For each of 9 rubidium vacancies, the defect formation energy, outward shift of the neighbours and maximum shift of a host atom were calculated with MACE-MPA-0 in MACE and entered in the table below.

| crystal | crystal structure | defect | defect formation energy (eV) | mean outward shift of neighbours (Å) | max. shift of a host atom (Å) |
|---|---|---|---|---|---|
| CsRbH2 | P4/mmm | Rb vacancy, cell of 31 atoms | 0.45 | 0.101 | 0.749 |
| Rb3AuO2 | R-3c | Rb vacancy, cell of 23 atoms | 0.87 | 0.243 | 0.725 |
| CsRb3H4 | Pm-3m | Rb vacancy, cell of 31 atoms | 1.12 | 0.195 | 0.213 |
| RbFeTe2 | C2/c | Rb vacancy, cell of 31 atoms | 2.15 | 0.014 | 0.176 |
| RbH | rock salt | Rb vacancy, cell of 31 atoms | 0.74 | 0.163 | 0.163 |
| Rb3NbO8 | I-42m | Rb vacancy (8-fold site), cell of 23 atoms | 3.06 | 0.044 | 0.142 |
| RbNbO3 | Amm2 | Rb vacancy, cell of 29 atoms | 3.33 | 0.007 | 0.123 |
| RbKSn2O3 | R-3m | Rb vacancy, +1% biaxial strain in the (0001) plane, cell of 27 atoms | 1.68 | 0.107 | 0.107 |
| RbYS2 | R-3m | Rb vacancy, cell of 27 atoms | 2.15 | 0.032 | 0.099 |

Sorting the table by outward shift of the neighbours shows the defect formation energy decreasing for the most part. An exception is the Rb vacancy in CsRb3H4: its outward shift of the neighbours is larger than that of the Rb vacancy in CsRbH2 (0.195 Å against 0.101 Å), yet its defect formation energy is higher (1.12 eV against 0.45 eV). A mean outward shift of the neighbours of 0.153 Å is found for the 3 crystals that contain hydrogen, and of 0.074 Å for the rest.